Runs with PBEsol+D3 in SIESTA 5.4.2 give the minimum direct gap, effective hole mass and mean nearest-neighbour distance of 17 crystals of two elements shown below. The mean atomic mass is not a calculated result. It follows from the formula.

| crystal | minimum direct gap (eV) | hole mass (mₑ) | mean atomic mass (u) | mean nearest-neighbour distance (Å) |
|---|---|---|---|---|
| InSe (P6_3/mmc) | 0.30 | 0.095 | 96.9 | 2.6578 |
| Sb2Se3 (Pnma) | 0.80 | 0.417 | 96.1 | 2.7340 |
| CuI (zinc blende) | 1.63 | 0.408 | 95.2 | 2.5475 |
| NaI (rock salt) | 3.95 | 0.699 | 74.9 | 3.1561 |
| CdS (zinc blende) | 1.26 | 0.296 | 72.2 | 2.5073 |
| CaSe (rock salt) | 3.04 | 0.366 | 59.5 | 2.9208 |
| Na2Te (antifluorite) | 2.21 | 0.624 | 57.9 | 3.1045 |
| SrO (rock salt) | 3.22 | 0.794 | 51.8 | 2.5510 |
| MgSe (zinc blende) | 2.72 | 0.505 | 51.6 | 2.5639 |
| ZnS (zinc blende) | 2.43 | 0.363 | 48.7 | 2.3165 |
| Li2Te (antifluorite) | 3.29 | 0.451 | 47.2 | 2.7708 |
| Li3Sb (Fm-3m) | 2.61 | 0.272 | 35.6 | 2.7812 |
| NaCl (rock salt) | 5.16 | 1.242 | 29.2 | 2.7924 |
| MgF2 (rutile) | 6.71 | 2.916 | 20.8 | 1.9911 |
| AlN (wurtzite) | 4.32 | 0.641 | 20.5 | 1.8884 |
| SiC (zinc blende) | 4.45 | 0.497 | 20.0 | 1.8913 |
| NaH (rock salt) | 4.64 | 1.380 | 12.0 | 2.3668 |

Sorting by minimum direct gap roughly reverses the order by mean atomic mass: the larger the minimum direct gap, the lower the mean atomic mass, on the whole. Exceptions exist, among them NaI and ZnS. The minimum direct gap of NaI is larger (3.95 eV versus 2.43 eV), while its mean atomic mass is higher (74.9 u versus 48.7 u). Averaged over the 4 crystals that contain selenium, the minimum direct gap is 1.72 eV. The others average 3.53 eV.